Table of maximum zone-centre phonon frequency without LO shift, mean nearest-neighbour distance and formation energy for crystals that contain lead

This table lists the maximum zone-centre phonon frequency without LO shift, mean nearest-neighbour distance and formation energy of 13 crystals that contain lead, which I calculated with PET-OMAD-S in UPET 0.3.1. The column with the mean atomic mass comes from the formulas, not from the calculations.

\begin{tabular}{lrrrr}
\hline
crystal & max. phonon at Γ, no LO shift (cm⁻¹) & mean nearest-neighbour distance (Å) & mean atomic mass (u) & formation energy (eV/atom) \\
\hline
Si3Pb3C2 (P3m1) & 553.50 & 2.344 & 91.2 & 1.528 \\
SiGePb2 (C2/m) & 404.59 & 2.554 & 128.8 & 0.304 \\
Hg2PbP2 (Cmcm) & 464.55 & 2.611 & 134.1 & 0.081 \\
HgRhPb4 (I422) & 151.46 & 2.983 & 188.7 & 0.012 \\
MgPbAs2 (P3m1) & 312.36 & 2.626 & 95.3 & -0.061 \\
HgPbAsBr (R3m) & 232.79 & 2.657 & 140.7 & -0.148 \\
Li2InPb (P4/mmm) & 295.24 & 2.972 & 84.0 & -0.297 \\
ZnHg2PbSe4 (R3m) & 201.90 & 2.613 & 123.7 & -0.309 \\
BePb3SeS3 (R3m) & 409.52 & 2.527 & 100.7 & -0.401 \\
Pb6Se5S (Cm) & 178.03 & 2.939 & 139.2 & -0.407 \\
La2CdPb (Amm2) & 129.66 & 3.165 & 149.4 & -0.443 \\
Ca4Ag2PbBi (R-3m) & 176.03 & 3.189 & 99.0 & -0.561 \\
Ca3Nb4Pb3S16 (C2/m) & 476.00 & 2.382 & 62.6 & -0.965 \\
\hline
\end{tabular}

Most crystals with a larger mean nearest-neighbour distance come out with a lower maximum zone-centre phonon frequency without LO shift. Compare Li2InPb with ZnHg2PbSe4. With 2.972 Å against 2.613 Å, Li2InPb has a larger mean nearest-neighbour distance, yet its maximum zone-centre phonon frequency without LO shift of 295.24 cm⁻¹ is higher than the 201.90 cm⁻¹ of ZnHg2PbSe4. Hg2PbP2 and ZnHg2PbSe4 show how far apart the maximum zone-centre phonon frequency without LO shift can be at nearly equal mean nearest-neighbour distance: 2.611 Å and 2.613 Å for the mean nearest-neighbour distance, 464.55 cm⁻¹ and 201.90 cm⁻¹ for the maximum zone-centre phonon frequency without LO shift.